Calculations with FLEUR MaX-R8.1 at the WC level have now been completed for 6 crystals of space group I4/mmm that contain nickel, and the table gives their density of states near the Fermi level, degree of spin polarisation near the Fermi level and maximum atomic spin moment. Before these calculations, all structures were relaxed with PBEsol. As for the mean atomic mass, it is given by the formula rather than computed.

| crystal | mean atomic mass (u) | DOS within 0.2 eV of the Fermi level (states/eV per atom) | degree of spin polarisation (%) | max. spin moment of an atom (μB) |
|---|---|---|---|---|
| Fe2Ni | 56.79 | 0.81 | 6.5 | 2.38 |
| FeNi2 | 57.74 | 0.82 | 48.9 | 2.53 |
| Ni3Cu4 | 61.47 | 0.89 | 39.5 | 0.41 |
| Co3Ni | 58.87 | 1.01 | 70.0 | 1.68 |
| Co2NiCu | 60.03 | 1.16 | 71.6 | 1.66 |
| Fe2CoNi | 57.33 | 1.25 | 14.8 | 2.47 |

Crystals with a larger maximum atomic spin moment mostly have a lower mean atomic mass, though not in every case. The trend does not hold for FeNi2 and Fe2Ni. Although FeNi2 has the larger maximum atomic spin moment (2.53 μB against 2.38 μB), its mean atomic mass is higher: 57.74 u against 56.79 u. Averaged over the 3 crystals that contain iron, the maximum atomic spin moment is 2.46 μB, compared with 1.25 μB for all others. Among these crystals, FeNi2 has the largest maximum atomic spin moment (2.53 μB) and Ni3Cu4 the smallest (0.41 μB).